# Calculated density of states near the Fermi level and degree of spin polarisation near the Fermi level of crystals that contain lutetium

The table lists the density of states near the Fermi level and degree of spin polarisation near the Fermi level of 10 crystals that contain lutetium. All values were calculated with PBEsol in VASP 6.6.1.

```
crystal        structure  DOS within 0.2 eV of the Fermi level (states/eV per atom)  degree of spin polarisation (%)
LuCoRh              Imma                                                        1.1                            22.46
LuMn2        cubic Laves                                                        1.3                            33.49
LuMnRh2          Heusler                                                        0.5                            44.41
Lu3Mn3Ga2Si          P-6                                                        0.9                            45.08
TbLuCr4            F-43m                                                        2.2                            48.04
LuFeBC              P4mm                                                        0.6                            52.54
LuInCo2             Pmma                                                        1.3                            55.67
LaLuFe2O6            R32                                                        0.6                            67.03
SmLuTe2             R-3m                                                        2.2                            82.55
SmLuCl6              P-6                                                        1.1                            99.98
```

There is no obvious link between the density of states near the Fermi level and the degree of spin polarisation near the Fermi level here.